The table below lists the lattice parameter c and density of 14 crystals of the NiAs type, calculated with MS2 in VASP. The mean atomic mass requires no calculation. It is obtained from the formula of each crystal.

| crystal | mean atomic mass (u) | c (Å) | density (g/cm³) |
|---|---|---|---|
| PdBi | 157.70 | 5.653 | 11.86 |
| NbP | 61.94 | 6.396 | 6.33 |
| SiGe | 50.36 | 5.805 | 4.75 |
| MgTe | 75.95 | 6.796 | 4.87 |
| NbS | 62.48 | 6.698 | 6.62 |
| InP | 72.90 | 6.499 | 5.84 |
| BiSb | 165.37 | 7.740 | 8.76 |
| BP | 20.89 | 5.015 | 3.45 |
| VN | 32.47 | 5.294 | 6.28 |
| ZrN | 52.62 | 5.471 | 7.30 |
| GaN | 41.87 | 5.027 | 7.26 |
| TiAs | 61.39 | 6.066 | 5.88 |
| PtBi | 202.03 | 5.462 | 14.93 |
| NbC | 52.46 | 5.360 | 7.69 |

The lattice parameter c ranges from 5.015 Å for BP to 7.740 Å for BiSb. The mean atomic mass and the lattice parameter c tend to increase together: crystals with a higher mean atomic mass mostly show a larger lattice parameter c. The tendency does not hold for PtBi and NbP. The mean atomic mass is 202.03 u for PtBi and 61.94 u for NbP, but the lattice parameter c of PtBi, 5.462 Å, is smaller than the 6.396 Å of NbP. Among the 3 crystals that contain nitrogen, the lattice parameter c averages 5.264 Å, whereas the remaining crystals average 6.135 Å.